This screening covered 6 crystals that contain tellurium. Their formation energy, effective electron mass, effective hole mass and Poisson's ratio were computed with r2SCAN+D3(BJ) in GPAW 26.7.0 and are collected in the table.

```
crystal            formation energy (eV/atom)  electron mass (mₑ)  hole mass (mₑ)  Poisson's ratio
SiBiTe3 (P-31m)                       -0.2162                 0.2             0.6           0.2676
KNaTe (P4/nmm)                        -1.2154                 0.2             0.8           0.2699
SiGeBi2Te6 (P31m)                     -0.2014                 0.2             0.6           0.2661
AlInTe2 (P-6m2)                       -0.4303                 0.4             0.3           0.2460
In2TeSe (P3m1)                        -0.5416                 0.1             0.2           0.2600
GaIn3Te4 (P3m1)                       -0.4315                 0.1             0.2           0.2410
```

At the two ends of the Poisson's ratio range stand KNaTe, at the top with 0.2699, and GaIn3Te4, at the bottom with 0.2410. Where the effective hole mass is larger, the Poisson's ratio is usually higher too. The rule does not hold for every pair. Although AlInTe2 has the larger effective hole mass (0.3 mₑ, compared with 0.2 mₑ for In2TeSe), its Poisson's ratio of 0.2460 is lower than the 0.2600 of In2TeSe. For the other crystals the mean Poisson's ratio is 0.2679, whereas the 3 crystals that contain indium average 0.2490.